## Calculated elastic constant C33, formation energy and density, crystals of space group P4/mmm

Below: elastic constant C33, formation energy and density for 9 crystals of space group P4/mmm, as calculated with MACE-MPA-0 in MACE 0.3.16. Mean atomic masses were taken from the formulas, not from the calculations.

| crystal | mean atomic mass (u) | C33 (GPa) | formation energy (eV/atom) | density (g/cm³) |
|---|---|---|---|---|
| MnFe4Co3 | 56.89 | 235.34 | -0.004 | 8.15 |
| Al6Co5Rh | 46.62 | 299.65 | -0.680 | 6.49 |
| ScGaN2 | 35.67 | 296.41 | -0.923 | 5.48 |
| Ca2InAuO4 | 56.99 | 123.60 | -1.747 | 6.53 |
| Ca2SnPbO6 | 50.21 | 270.91 | -1.911 | 5.79 |
| RbLaGe2O6 | 46.56 | 253.48 | -2.196 | 6.53 |
| Ti2GeSnO6 | 38.31 | 278.83 | -2.207 | 5.29 |
| Ba2ScTaO6 | 59.66 | 242.46 | -3.275 | 6.83 |
| La2ScAlO6 | 44.58 | 316.59 | -3.456 | 6.02 |

The elastic constant C33 was highest for La2ScAlO6 (316.59 GPa) and lowest for Ca2InAuO4 (123.60 GPa). In most cases, a crystal with a higher mean atomic mass showed a lower elastic constant C33.

Al6Co5Rh and Ti2GeSnO6 were one exception. Although Al6Co5Rh had the higher mean atomic mass (46.62 u, against 38.31 u for Ti2GeSnO6), its elastic constant C33 of 299.65 GPa was higher than the 278.83 GPa of Ti2GeSnO6. The mean atomic mass of MnFe4Co3 (56.89 u) was close to that of Ca2InAuO4 (56.99 u). Their elastic constant C33 still differed clearly, at 235.34 GPa against 123.60 GPa.